**Crystals that contain nitrogen: density, formation energy and mean nearest-neighbour distance**

We calculated density, formation energy and mean nearest-neighbour distance for 10 crystals that contain nitrogen. The runs used PET-MAD-S 1.6 in UPET. Results are in the table. Unlike the other columns, mean atomic mass is not a calculated value. It is set by the formula.

```
crystal       structure  density (g/cm³)  formation energy (eV/atom)  mean nearest-neighbour distance (Å)  mean atomic mass (u)
VMoN2              Pnnm             7.73                     -0.8640                                2.105                  43.7
Zr2CN              Pnma             6.89                     -1.4240                                2.318                  52.1
Zr6CN3               R3             6.79                     -1.4736                                2.265                  60.1
ZnSnN2              R3m             6.49                     -0.0179                                2.039                  53.0
Al2Ga2AsN3           Pm             4.89                     -0.7115                                1.995                  38.8
Ti4CN             I-4m2             4.65                     -1.1350                                2.054                  36.2
SrSiN2             Cmce             4.34                     -1.4191                                1.937                  35.9
Al5InN6            P3m1             4.11                     -1.3263                                1.906                  27.8
Mg4Si2GeSnN8         P1             4.05                     -0.9877                                1.867                  28.5
CsN3             I4/mcm             2.08                      1.0008                                1.748                  43.7
```

Crystals with a higher density mostly have a larger mean nearest-neighbour distance as well. Compare VMoN2 and Zr2CN. Density: 7.73 g/cm³ and 6.89 g/cm³. Mean nearest-neighbour distance: 2.105 Å and 2.318 Å. So VMoN2 has the higher density but the smaller mean nearest-neighbour distance. The mean nearest-neighbour distance of Zr2CN is the largest in the set (2.318 Å). The mean nearest-neighbour distance of CsN3 is the smallest (1.748 Å).